## Computed values of density of states near the Fermi level and maximum shift of a host atom, point defects in crystals that contain niobium

Here you find 12 point defects in crystals that contain niobium, each with its density of states near the Fermi level and maximum shift of a host atom. These numbers come from r2SCAN calculations run in VASP 6.6.1.

```
crystal      crystal structure                                               defect  DOS within 0.4 eV of the Fermi level (states/eV per atom)  max. shift of a host atom (Å)
NbO                      Pm-3m                     H interstitial, cell of 25 atoms                                                       0.34                           0.00
TaNbCN                    P3m1                    N-on-C antisite, cell of 36 atoms                                                       0.47                           0.02
Nb6AlIn                   Pm-3                  Nb-on-In antisite, cell of 32 atoms                                                       1.13                           0.04
Ti2TaNbAl12               Pmmm           Al vacancy (site 1 of 6), cell of 31 atoms                                                       0.41                           0.06
TiNbN2                I4_1/amd                          N vacancy, cell of 31 atoms                                                       0.45                           0.07
Nb2PC                 P6_3/mmc                         Nb vacancy, cell of 31 atoms                                                       0.27                           0.09
Ti4Nb3Al9               P4/mmm    Al-on-Ti antisite (site 2 of 3), cell of 32 atoms                                                       0.55                           0.09
TiNbAlC                  P-6m2                         Ti vacancy, cell of 31 atoms                                                       0.33                           0.09
Ta3NbSiC3                 Immm  C vacancy (next to 2 Nb and 4 Ta), cell of 31 atoms                                                       0.43                           0.12
TaNbV2O8                  Cmm2     Nb-on-V antisite (site 2 of 2), cell of 24 atoms                                                       0.27                           0.13
Ta3Nb2C5                  C2/m                         Nb vacancy, cell of 29 atoms                                                       0.26                           0.13
ZrHf4NbN6                 P3m1           Hf vacancy (site 4 of 4), cell of 35 atoms                                                       0.24                           0.24
```

Looking at the maximum shift of a host atom column, the values range from 0.00 Å for the H interstitial in NbO up to 0.24 Å for the Hf vacancy in ZrHf4NbN6. Crystals with a larger maximum shift of a host atom mostly have a lower density of states near the Fermi level. An exception: the Al-on-Ti antisite in Ti4Nb3Al9 has a maximum shift of a host atom of 0.09 Å and the H interstitial in NbO one of 0.00 Å, so the maximum shift of a host atom of the Al-on-Ti antisite in Ti4Nb3Al9 is larger. Even so, the density of states near the Fermi level of the Al-on-Ti antisite in Ti4Nb3Al9 (0.55 states/eV per atom) is higher than that of the H interstitial in NbO (0.34 states/eV per atom).